### Computed effective electron mass, formation energy, bulk modulus and mean nearest-neighbour distance for crystals that contain lanthanum

This table gathers effective electron mass, formation energy, bulk modulus and mean nearest-neighbour distance for 6 crystals that contain lanthanum. All of them came from LDA calculations run in CP2K.

| crystal | structure | electron mass (mₑ) | formation energy (eV/atom) | bulk modulus (GPa) | mean nearest-neighbour distance (Å) |
|---|---|---|---|---|---|
| LaAsI6 | R3 | 1.47 | -1.24 | 13 | 2.890 |
| LaYI6 | R3 | 1.22 | -1.87 | 11 | 2.998 |
| LaSc2S4I | P4/mmm | 0.71 | -1.96 | 59 | 2.562 |
| LaAlO3 | cubic perovskite | 0.42 | -3.66 | 218 | 2.027 |
| CsLaTe2 | R-3m | 0.48 | -1.51 | 31 | 3.336 |
| La2SnPbO6 | R-3 | 0.83 | -2.57 | 99 | 2.154 |

At one end of the range was LaAlO3, with a bulk modulus of 218 GPa. At the other was LaYI6, with 11 GPa. Crystals with a higher bulk modulus mostly had a smaller mean nearest-neighbour distance.

Not every pair followed this tendency. CsLaTe2 had the higher bulk modulus (31 GPa against 13 GPa for LaAsI6), yet its mean nearest-neighbour distance was larger: 3.336 Å against 2.890 Å. The 3 crystals that contain iodine had a mean bulk modulus of 28 GPa, the rest one of 116 GPa.